## Crystals of space group Cm: band gap, mean nearest-neighbour distance, density of states near the Fermi level and density

This table holds 6 crystals of space group Cm. Each row gives the band gap, mean nearest-neighbour distance, density of states near the Fermi level and density, calculated with PBE+D3(BJ) in CP2K 2026.2.

```
crystal     band gap (eV)  mean nearest-neighbour distance (Å)  DOS within 0.2 eV of the Fermi level (states/eV per atom)  density (g/cm³)
AlInAuAs3            0.00                               2.4966                                                        0.5              6.2
Bi2Sb2P3I3           0.00                               2.7450                                                        0.4              6.1
As2P5Cl3             0.00                               2.3902                                                        0.2              3.1
GaB3P2N2             0.00                               1.6360                                                        0.2              3.3
GaB3As2N2            0.00                               1.6778                                                        0.1              4.5
InB4P5               0.00                               2.0181                                                        0.1              3.8
```

GaB3P2N2 shows the smallest mean nearest-neighbour distance, 1.6360 Å. Bi2Sb2P3I3 shows the largest, 2.7450 Å. The table shows a trend. The mean nearest-neighbour distance is usually larger in crystals whose density of states near the Fermi level is higher. An exception is GaB3P2N2 against InB4P5. Its density of states near the Fermi level is higher (0.2 states/eV per atom against 0.1 states/eV per atom), yet its mean nearest-neighbour distance is smaller (1.6360 Å against 2.0181 Å).